Density of states near the Fermi level, formation energy and lattice parameter c for crystals of space group P-62m

Listed: 10 crystals of space group P-62m, with their density of states near the Fermi level, formation energy and lattice parameter c from LDA calculations in the unnamed plane-wave code. The mean atomic mass follows directly from the formula and was not calculated.

```
crystal  DOS within 0.2 eV of the Fermi level (states/eV per atom)  mean atomic mass (u)  formation energy (eV/atom)   c (Å)
CoPdSi                                                         0.8                 64.48                     −0.5775  3.5776
NbMnGe                                                         0.8                 73.49                     −0.3841  3.5055
PdIrSi                                                         0.6                108.91                     −0.5700  3.6648
TaC                                                            0.6                 96.48                     −0.1387  2.9743
TaP                                                            0.4                105.96                     −0.3870  3.1936
NiPdSi                                                         0.2                 64.40                     −0.7083  3.4254
Pd2Si                                                          0.2                 80.31                     −0.7676  3.4241
PdPtSi                                                         0.2                109.86                     −0.7712  3.5548
NbN                                                            0.1                 53.46                     −1.5202  2.8717
TaN                                                            0.1                 97.48                     −1.5443  2.8764
```

The formation energy tends to be higher where the density of states near the Fermi level is higher. Counterexample: CoPdSi and TaC. Density of states near the Fermi level: 0.8 states/eV per atom and 0.6 states/eV per atom. Formation energy: −0.5775 eV/atom and −0.1387 eV/atom. So CoPdSi has the higher density of states near the Fermi level and yet the lower formation energy.